The table below lists the density and mean nearest-neighbour distance of 9 crystals of two elements, all calculated with PBEsol in VASP.

| crystal | structure | density (g/cm³) | mean nearest-neighbour distance (Å) |
|---|---|---|---|
| PtPb4 | Ccce | 12.596 | 2.8807 |
| Al6Sn | C2/m | 3.723 | 2.8471 |
| CaCu5 | P6/mmm | 6.805 | 2.5382 |
| Cu8Pt | I4/mmm | 10.992 | 2.5072 |
| CoIr | P3m1 | 16.671 | 2.4952 |
| Co4Rh | I4/m | 10.054 | 2.4539 |
| CuS2 | Pa-3 | 4.556 | 2.1542 |
| Co9S8 | Fm-3m | 5.829 | 2.1136 |
| Ru2O3 | R-3c | 8.066 | 2.0089 |

Within this set, the density of a crystal gives little indication of its mean nearest-neighbour distance. At 2.8807 Å, the mean nearest-neighbour distance of PtPb4 is largest among these crystals, and at 2.0089 Å, that of Ru2O3 is smallest.